**Transverse speed of sound, elastic constant C13, elastic constant C33 and mean nearest-neighbour distance in a set of crystals of space group P4mm**

We used UPET with PET-OMat-S to calculate the transverse speed of sound, elastic constant C13, elastic constant C33 and mean nearest-neighbour distance of 12 crystals of space group P4mm. The table shows what came out.

| crystal | transverse speed of sound (km/s) | C13 (GPa) | C33 (GPa) | mean nearest-neighbour distance (Å) |
|---|---|---|---|---|
| CoNi2RuSi8 | 2.974 | 137 | 196.8 | 2.34 |
| ZnFeCuMo | 2.584 | 133 | 189.2 | 2.59 |
| Ti2AlCu | 3.304 | 103 | 151.0 | 2.67 |
| TiTaCoRu | 2.600 | 165 | 282.4 | 2.64 |
| Ca2Hg2SbAs | 1.430 | 15 | 87.1 | 2.85 |
| CaIn2Si2 | 2.227 | 27 | 68.1 | 2.81 |
| Ru4AsP | 2.843 | 165 | 493.3 | 2.31 |
| Ru4SbP | 2.431 | 144 | 358.7 | 2.38 |
| Ru4BiP | 1.831 | 131 | 171.0 | 2.39 |
| ZrTaNb2N4 | 3.308 | 152 | 458.6 | 2.23 |
| Fe2Co3Ag3 | 2.163 | 108 | 143.0 | 2.54 |
| Ta2CrWN2 | 3.324 | 175 | 502.8 | 2.15 |

In general, the elastic constant C33 and the transverse speed of sound go up together, although not in every case. One case that goes against this is Ru4SbP compared with Ti2AlCu. With an elastic constant C33 of 358.7 GPa against 151.0 GPa, Ru4SbP has the higher elastic constant C33, but its transverse speed of sound of 2.431 km/s is lower than the 3.304 km/s of Ti2AlCu. The transverse speed of sound falls steadily along Ru4AsP 2.843 km/s, Ru4SbP 2.431 km/s, Ru4BiP 1.831 km/s, where one element moves down its group of the periodic table. The highest transverse speed of sound we found belongs to Ta2CrWN2, at 3.324 km/s. The lowest belongs to Ca2Hg2SbAs, at 1.430 km/s.